## Calculated basal-plane product of resistivity and mean free path, density of states near the Fermi level, elastic constant C13 and Drude plasma energy of crystals of space group P-3m1

For this exercise we computed the basal-plane product of resistivity and mean free path, density of states near the Fermi level, elastic constant C13 and Drude plasma energy of 10 crystals of space group P-3m1 with PBEsol, using VASP, and collected the results in the following table.

\begin{tabular}{lrrrr}
\hline
crystal & basal-plane product of resistivity and mean free path (×10⁻¹⁶ Ω m²) & DOS within 0.2 eV of the Fermi level (states/eV per atom) & C13 (GPa) & Drude plasma energy (eV) \\
\hline
Al3Ni2Ru & 10.8 & 0.5 & 104.7 & 5.1 \\
Ti2TaC2N & 8.3 & 0.4 & 170.6 & 6.3 \\
In3Rh2 & 9.2 & 0.6 & 87.0 & 5.5 \\
HfMo2C3 & 8.8 & 0.5 & 243.4 & 4.9 \\
HfTaN2 & 8.0 & 0.4 & 165.6 & 5.4 \\
VWC2 & 8.0 & 0.6 & 259.0 & 5.0 \\
In3Ir2 & 8.9 & 0.6 & 101.4 & 5.3 \\
In3Pd2 & 13.0 & 0.3 & 68.1 & 5.7 \\
NiAgSn2 & 9.3 & 0.4 & 72.1 & 6.5 \\
Al3Ni2Rh & 8.3 & 0.6 & 103.8 & 6.2 \\
\hline
\end{tabular}

On the whole, the basal-plane product of resistivity and mean free path falls as the elastic constant C13 rises: where the elastic constant C13 is higher, the basal-plane product of resistivity and mean free path is usually smaller. Contrary to this tendency, Al3Ni2Ru has a higher elastic constant C13 than In3Rh2 (104.7 GPa against 87.0 GPa), while its basal-plane product of resistivity and mean free path is larger (10.8 ×10⁻¹⁶ Ω m² against 9.2 ×10⁻¹⁶ Ω m²).